## Calculated distance to the site's neighbours, change in volume per atom and maximum gap near the Fermi level of point defects in crystals that contain gallium

For 11 point defects in crystals that contain gallium, the distance to the site's neighbours, change in volume per atom and maximum gap near the Fermi level were calculated with PBE, using the unnamed code. The results are given in the following table.

```
crystal	crystal structure	defect	mean distance to neighbours (Å)	change in volume (%)	max. gap near the Fermi level (eV)
Ga2In2AsP3	Cmm2	Sb-doped, cell of 32 atoms	2.689	1.481	0.294
AlGa2As3	Imm2	Sn-doped, cell of 30 atoms	2.676	2.688	0.462
AlGaCu2Se4	I-4	Sb-doped, cell of 32 atoms	2.571	1.536	0.231
Ga3AsP2	Cm	16.7% Hg	2.549	3.347	0.371
GaP	zinc blende	25% Mg	2.498	4.533	1.153
Ga3As2P	I-4m2	Si-doped, cell of 30 atoms	2.401	-0.257	0.652
Ga2HgS4	I-4	Zn-doped, cell of 35 atoms	2.384	-1.829	1.659
ScGa2N3	P6_3mc	25% Cd	2.222	5.921	0.427
GaAlN2	R-3m	6.25% Ge	2.116	0.738	1.558
YAlGaN3	Cm	Sn-doped, cell of 36 atoms	2.082	2.427	2.336
AlGaCu2O4	P-3m1	Zn-doped, cell of 32 atoms	1.971	1.119	0.711
```

Among these crystals, Zn-doped AlGaCu2O4 had the smallest distance to the site's neighbours (1.971 Å) and Sb-doped Ga2In2AsP3 the largest (2.689 Å). The maximum gap near the Fermi level and the distance to the site's neighbours tended to move in opposite directions: where the maximum gap near the Fermi level was larger, the distance to the site's neighbours was usually smaller. This did not hold for GaP with 25% Mg and ScGa2N3 with 25% Cd. The maximum gap near the Fermi level of GaP with 25% Mg, 1.153 eV, exceeded that of ScGa2N3 with 25% Cd, 0.427 eV, but the distance to the site's neighbours of GaP with 25% Mg was larger, at 2.498 Å against 2.222 Å. Separating the 3 crystals that contain nitrogen from the others gave a mean distance to the site's neighbours of 2.140 Å for the former and 2.467 Å for the latter.